The table lists the band gaps of 12 crystals that contain indium, calculated with r2SCAN0 in the unnamed plane-wave code. The geometries are those obtained from an earlier relaxation with r2SCAN. The column for the mean atomic mass is derived from the chemical formula of each crystal.

```
crystal,structure,mean atomic mass (u),band gap (eV)
In2Ge2O7,C2/m,44,5.002
AlGa2InO6,Cm,38,4.840
ScInCdO4,R3m,48,3.689
AlInCdO4,R3m,45,3.597
GaInCdO4,R3m,52,3.281
Ba3In2O6,I4/mmm,67,3.061
AlInBP3,Cm,41,2.087
AlInBAs3,Cm,63,1.789
GaInAs2,P3m1,84,1.414
Al2In2SbAs3,Amm2,79,1.404
In5SbAsP3,R3m,86,0.697
Al2In2BiAs3,Amm2,90,0.664
```

Among the listed crystals, the band gap of In2Ge2O7 is largest and that of Al2In2BiAs3 is smallest, with 5.002 eV and 0.664 eV respectively. The mean atomic mass and the band gap largely run in opposite directions: the larger the band gap, the lower the mean atomic mass in most cases. An exception to this tendency is ScInCdO4: its band gap is larger than that of AlInBP3 (3.689 eV against 2.087 eV), yet its mean atomic mass is higher (48 u against 41 u).